### Point defects in crystals that contain sulfur: outward shift of the neighbours and defect formation energy

The table below lists the outward shift of the neighbours and defect formation energy of 20 point defects in crystals that contain sulfur. All values were calculated with PET-OMat-S using UPET.

```
crystal     crystal structure                                                               defect  mean outward shift of neighbours (Å)  defect formation energy (eV)
HfSn2Se2S4                  –           Sn vacancy (next to 3 S and 3 Se), sheet, cell of 26 atoms                                -0.390                          2.36
Zn2SeS                    R3m                                         Se vacancy, cell of 27 atoms                                -0.283                          3.13
ZnCd3Se2S2                 Cm                  Cd vacancy (next to 2 S and 2 Se), cell of 31 atoms                                -0.116                          3.33
Pb4Se3S                  Pmmm                    Se-on-Pb antisite (site 3 of 3), cell of 32 atoms                                -0.101                          2.48
LiGa2CuS4               I-42m                                         Ga vacancy, cell of 31 atoms                                -0.099                          4.22
Zn3TeSeS                 P3m1                                  Zn-on-Te antisite, cell of 24 atoms                                -0.066                          2.77
Ga2CdS4                   I-4                           Ga vacancy (site 2 of 2), cell of 34 atoms                                -0.043                          5.46
TaWS4                       –                            W-on-Ta antisite, sheet, cell of 36 atoms                                -0.031                          0.56
Cd3HgSeS3                P3m1                           Cd vacancy (site 1 of 3), cell of 31 atoms                                -0.020                          3.65
SnSeS                    Imma                                  Sn-on-Se antisite, cell of 24 atoms                                 0.008                          0.95
WSeS                        –                            Se-on-S antisite, sheet, cell of 36 atoms                                 0.009                          0.37
ZnCd3S4                 P-43m                                         Zn vacancy, cell of 31 atoms                                 0.013                          4.29
W2MoS6                      –                     W vacancy (site 1 of 2), sheet, cell of 26 atoms                                 0.018                          6.08
ScInCS                   P3m1                                          C vacancy, cell of 35 atoms                                 0.029                         -0.67
CrCuS2                    R3m                                  Cu-on-Cr antisite, cell of 28 atoms                                 0.032                          1.53
Pb3SeS2                  C2/m                            S vacancy (site 1 of 3), cell of 35 atoms                                 0.033                          2.24
NaSbSeS                   R3m                                  Se-on-Na antisite, cell of 28 atoms                                 0.071                          2.91
ZnCdSeS                Pmc2_1                                   Se-on-S antisite, cell of 32 atoms                                 0.090                          0.10
Pb5TeS4                  I4/m                                   Te-on-S antisite, cell of 30 atoms                                 0.148                          0.42
LaCuSO                 P4/nmm  La vacancy, +1% biaxial strain in the (001) plane, cell of 31 atoms                                 0.214                          8.87
```

If we compare the defect formation energy with the outward shift of the neighbours, no clear pattern appears in this set of crystals. The outward shift of the neighbours ranges from -0.390 Å for the Sn vacancy in HfSn2Se2S4 to 0.214 Å for the La vacancy in LaCuSO. All defects here carry no charge. Their energies are given for atoms exchanged with the pure elements.